What follows is a table of bulk modulus, Young's modulus and elastic constant C11 for 13 crystals of space group R3m, computed with SevenNet-l3i5 in SevenNet. The column for mean atomic mass doesn't depend on the calculations at all, only on the formula.

```
crystal     mean atomic mass (u)  bulk modulus (GPa)  Young's modulus (GPa)  C11 (GPa)
Ta2Co9Mo                   82.35                 241                  185.8        345
HfWSiC                    100.61                 191                  166.8        256
Lu2YAlN4                   65.23                 179                  233.0        298
AlNiAg                     64.52                 121                   74.9        140
Mg2Zn2CdO5                 37.18                 115                   93.9        172
TiBiO3                     60.97                  86                  100.8        154
CaZrNi2Sb2                 82.03                  86                   90.6        137
CaZrAu2Sn2                127.11                  67                   53.4        105
MgZn4S5                    44.61                  67                   70.6        109
ZrHf2SnS8                  68.62                  63                   62.9        124
ZnHgTeSe                  118.14                  41                   40.5         66
GaHgSbS                   106.03                  35                   42.7         56
Cs2HfI3Br3                118.30                   7                    8.5         12
```

Crystals with a higher elastic constant C11 mostly have a higher Young's modulus as well, though not in every case. Not every crystal follows the trend. For Ta2Co9Mo the elastic constant C11 is 345 GPa, higher than the 298 GPa of Lu2YAlN4, and still its Young's modulus (185.8 GPa) is lower than that of Lu2YAlN4 (233.0 GPa). Of all entries, Ta2Co9Mo shows the highest elastic constant C11, 345 GPa, and Cs2HfI3Br3 the lowest, 12 GPa.